### Crystals of two elements, calculated volume per atom and formation energy

The table below lists the volume per atom and formation energy of 20 crystals of two elements, all calculated with PBE in VASP 6.6.1.

```
crystal    structure  volume per atom (Å³)  formation energy (eV/atom)
SiC3           P-4m2                  8.08                      0.4032
TiO2        I4_1/amd                 11.70                     −3.0711
V4C            Pm-3m                 12.51                     −0.1394
NiGe            Pmmn                 13.42                     −0.2126
TaCu2    cubic Laves                 13.87                      0.1561
Ta2O5           Pmmn                 14.17                     −2.8542
Al5Ni2      P6_3/mmc                 14.25                     −0.4191
Pd3Rh     Cu3Au type                 14.97                      0.0786
PtSi       rock salt                 16.10                     −0.3306
CuS2            Pnnm                 16.72                     −0.1043
CdPd       CsCl type                 17.64                     −0.3831
MgC6          P6/mmm                 17.65                      0.0566
YS         rock salt                 21.11                     −2.0146
InAg       CsCl type                 21.64                      0.0401
BeHg2           Amm2                 22.05                      0.3219
SiGe9           Imm2                 23.44                      0.0072
ZrSb2           Fddd                 23.51                     −0.4177
Si3Sn          P-3m1                 23.93                      0.1575
InSi     zinc blende                 28.41                      0.4835
GeSe2           Fdd2                 34.18                     −0.2646
```

As far as this table goes, knowing the volume per atom of a crystal tells one little about its formation energy. The highest formation energy in the table belongs to InSi (0.4835 eV/atom), and the lowest to TiO2 (−3.0711 eV/atom).

PBE usually gives volumes slightly larger than measured, and so densities slightly too low.